# Calculated electron affinity and band gap of films that contain selenium

The table below gives the electron affinity and band gap of 9 films that contain selenium, calculated with PW91 in SIESTA. For the structures themselves, I relied on an earlier relaxation with PBEsol.

```
crystal            crystal structure    film  electron affinity (eV)  band gap (eV)
Ca2Ge2Te3Se3(010)                 Cm   7.2 Å                   4.327            0.5
LiAsSe2(010)                      Cc  13.5 Å                   4.489            0.7
AlInSe3(11-20)                   R3c  13.3 Å                   5.007            0.9
Sn2SeS3(110)                    Imm2   5.2 Å                   4.452            1.1
Pb5TeSeS3(11-20)                 R3m   8.6 Å                   3.376            1.2
GaCuSe2(110)                   I-42d   7.9 Å                   3.838            1.3
Pb5Se4S(110)                  I4/mmm   6.1 Å                   3.067            1.3
Pb5Te2Se2S(11-20)                R3m   4.4 Å                   3.224            1.5
CsRbSe(100)                   P4/nmm  11.5 Å                   0.842            1.9
```

Crystals with a larger electron affinity tend, on the whole, to have a smaller band gap. An exception can be seen in AlInSe3(11-20), whose electron affinity (5.007 eV) is larger than that of Ca2Ge2Te3Se3(010) (4.327 eV), while its band gap (0.9 eV) is larger than that of Ca2Ge2Te3Se3(010) (0.5 eV). Of the crystals in the table, CsRbSe(100) has the largest band gap, at 1.9 eV, and Ca2Ge2Te3Se3(010) has the smallest band gap, at 0.5 eV.